### Comparison of change in volume per atom and density of states near the Fermi level across point defects in crystals that contain aluminium

Each row gives the calculated change in volume per atom and density of states near the Fermi level for one of 10 point defects in crystals that contain aluminium. The calculations used HSE06, run in the unnamed code.

| crystal | crystal structure | defect | change in volume (%) | DOS within 0.4 eV of the Fermi level (states/eV per atom) |
|---|---|---|---|---|
| AlNi | CsCl type | Sn-doped, cell of 32 atoms | 3.97 | 0.26 |
| Al2Cu | I4/mcm | 6.25% Nb | 1.85 | 0.31 |
| Nb4Al3 | P6/mmm | Sn-doped, cell of 28 atoms | 1.17 | 0.63 |
| AlPt | P2_13 | 6.25% Mn | 0.90 | 0.11 |
| Al2Pt | antifluorite | 6.25% Zn | 0.24 | 0.31 |
| Al | Immm | Nb-doped, cell of 48 atoms | 0.12 | 0.38 |
| MnAl2Si | P6_3/mmc | Zn-doped, cell of 32 atoms | 0.07 | 0.34 |
| TiAlCu2 | Heusler | Ga-doped, cell of 32 atoms | -0.08 | 0.33 |
| Ti5Al2C3 | R-3m | Ga-doped, cell of 40 atoms | -0.17 | 0.25 |
| AlCu | C2/m | Ni-doped, cell of 30 atoms | -0.69 | 0.17 |

Within this set, the change in volume per atom does not follow the density of states near the Fermi level in any recognizable way. The density of states near the Fermi level ranges from 0.11 states/eV per atom for AlPt with 6.25% Mn to 0.63 states/eV per atom for Sn-doped Nb4Al3.